Density of states near the Fermi level and lattice parameter c of crystals of space group P4/mbm

The following 9 crystals of space group P4/mbm were calculated with PBEsol in the unnamed plane-wave code, and the table reports their density of states near the Fermi level and lattice parameter c.

```
crystal   DOS within 0.2 eV of the Fermi level (states/eV per atom)  c (Å)
Ta3B2                                                         0.263  3.269
Nb3B2                                                         0.284  3.266
V3B2                                                          0.363  2.985
Hf2TaSi2                                                      0.375  3.659
Ti2MoGe2                                                      0.394  3.492
Ti2VSi2                                                       0.543  3.427
Hf3Ge2                                                        0.684  3.653
Hf3Si2                                                        0.708  3.606
Th3Si2                                                        0.810  4.109
```

The density of states near the Fermi level is highest for Th3Si2 and lowest for Ta3B2, with values of 0.810 states/eV per atom and 0.263 states/eV per atom respectively. There is a general tendency for the density of states near the Fermi level to increase along with the lattice parameter c, with some departures from it. One departure concerns Ta3B2 and V3B2. The lattice parameter c is 3.269 Å for Ta3B2 and 2.985 Å for V3B2, while the density of states near the Fermi level is 0.263 states/eV per atom and 0.363 states/eV per atom respectively, so the density of states near the Fermi level of Ta3B2 is lower despite the larger lattice parameter c.